For 12 crystals that contain sulfur, the Young's modulus, Poisson's ratio, transverse speed of sound and longitudinal speed of sound given here were computed with PBE, using VASP 6.6.1.

| crystal | structure | Young's modulus (GPa) | Poisson's ratio | transverse speed of sound (km/s) | longitudinal speed of sound (km/s) |
|---|---|---|---|---|---|
| Cd2SeS | P3m1 | 42.34 | 0.3553 | 1.8 | 3.7 |
| MgS2 | R-3m | 52.82 | 0.3486 | 2.9 | 6.0 |
| Cd4Te2SeS | Pmm2 | 38.60 | 0.3445 | 1.6 | 3.4 |
| ZnHg2TeS2 | Imm2 | 47.95 | 0.3349 | 1.6 | 3.3 |
| CdZnS2 | Pmc2_1 | 61.74 | 0.3307 | 2.3 | 4.6 |
| ZnHg2Te2S | Cm | 43.61 | 0.3262 | 1.6 | 3.1 |
| Ba2Se3S | P1 | 33.19 | 0.3242 | 1.7 | 3.3 |
| Cd2SeS | P4/mmm | 79.40 | 0.2988 | 2.2 | 4.1 |
| WS3 | P6/mmm | 100.15 | 0.2717 | 3.1 | 5.5 |
| LiYS2 | R-3m | 71.23 | 0.2558 | 3.0 | 5.2 |
| Ba2SeS | P4/mmm | 57.12 | 0.2547 | 2.2 | 3.9 |
| GeS2O6 | P2_1/c | 71.98 | 0.2200 | 3.1 | 5.1 |

At 100.15 GPa, the Young's modulus of WS3 is the highest listed, whereas that of Ba2Se3S, at 33.19 GPa, is the lowest. On the whole, the Young's modulus follows the transverse speed of sound. Where the transverse speed of sound is higher, the Young's modulus is usually higher too. Not every pair follows it, however. For MgS2 the transverse speed of sound is 2.9 km/s and for Cd2SeS (P4/mmm) it is 2.2 km/s, so MgS2 has the higher transverse speed of sound, but its Young's modulus of 52.82 GPa is lower than the 79.40 GPa found for Cd2SeS (P4/mmm). Separating out the 3 crystals that contain tellurium gives a mean Young's modulus of 43.39 GPa for that group and 63.33 GPa for the remainder.